We calculate the density, minimum optical phonon frequency, maximum zone-centre phonon frequency without LO shift and formation energy of 8 crystals that contain barium with MACE-MPA-0+D3(BJ), using MACE, and collect the results in the table below.

| crystal | structure | density (g/cm³) | min. optical phonon at Γ (cm⁻¹) | max. phonon at Γ, no LO shift (cm⁻¹) | formation energy (eV/atom) |
|---|---|---|---|---|---|
| Ba2SrZr3O9 | Cmmm | 5.8 | −61 | 782 | −3.45 |
| BaTiSnPbO6 | I-4 | 7.6 | −41 | 722 | −2.48 |
| BaTi2PbO6 | Pmm2 | 6.9 | −54 | 765 | −2.92 |
| BaZrHfPbO6 | I-4 | 8.1 | −60 | 768 | −3.13 |
| BaCaTi2O6 | Pmm2 | 4.9 | −48 | 790 | −3.32 |
| BaCe2SnO6 | R3 | 6.1 | −62 | 662 | −2.99 |
| BaCaTi2O6 | Imm2 | 5.0 | −80 | 788 | −3.31 |
| Ba2Ti3SnO9 | P4/mmm | 6.0 | −176 | 695 | −3.02 |

The density and the formation energy follow a common tendency, with a higher density generally going with a higher formation energy. Compared with BaTi2PbO6, BaZrHfPbO6 has a higher density (8.1 g/cm³ against 6.9 g/cm³) but a lower formation energy (−3.13 eV/atom against −2.92 eV/atom), contrary to the trend.

A negative frequency in this table stands for an imaginary mode and indicates that the crystal is not stable in the structure considered.